I computed the band gaps for 9 crystals of space group Amm2 that contain tin with PBEsol, using CP2K 2026.2, and collect the results in the following table. I did not relax the structures again, as this had been done beforehand with r2SCAN. The mean atomic mass is not a result of my calculations. It follows directly from the formula. Measured band gaps are usually larger than those calculated with PBEsol.

```
crystal     mean atomic mass (u)  band gap (eV)
KScSn2O6                      42          1.123
ZrSiSn2O6                     45          1.887
KYSn2O6                       46          1.278
Ti2SnPbO6                     52          1.477
ScSn2BiO6                     59          0.000
ZrHf6SnO16                    64          4.037
Hf3SnO8                       65          3.008
BaSn2PbO6                     68          0.941
Ag7Au2Sn3                    125          0.000
```

I looked for a connection between the band gap and the mean atomic mass but see none that is clear.